**Lattice parameter a and bulk modulus across crystals of space group F-43m**

The table below lists the lattice parameter a and bulk modulus of 9 crystals of space group F-43m, all calculated with vdW-DF-cx in SIESTA. Keep in mind that some of these crystals exist only on paper. Calculations of this kind don't show which ones can be made.

```
crystal     a (Å)  bulk modulus (GPa)
Li2InNi     6.199                62.3
LiMgAuSn    6.677                66.5
LiTiAlPd    6.128               121.4
Li2InPt     6.366                78.7
Li2InAg     6.567                50.9
LiHfAlPd    6.299               124.5
LiZrAlPd    6.337               121.5
BaSrHfTiO6  8.079               176.9
Li2InPd     6.388                64.4
```

BaSrHfTiO6 has the highest bulk modulus in the table at 176.9 GPa, and Li2InAg the lowest at 50.9 GPa. There is no clear trend linking bulk modulus to lattice parameter a among these crystals.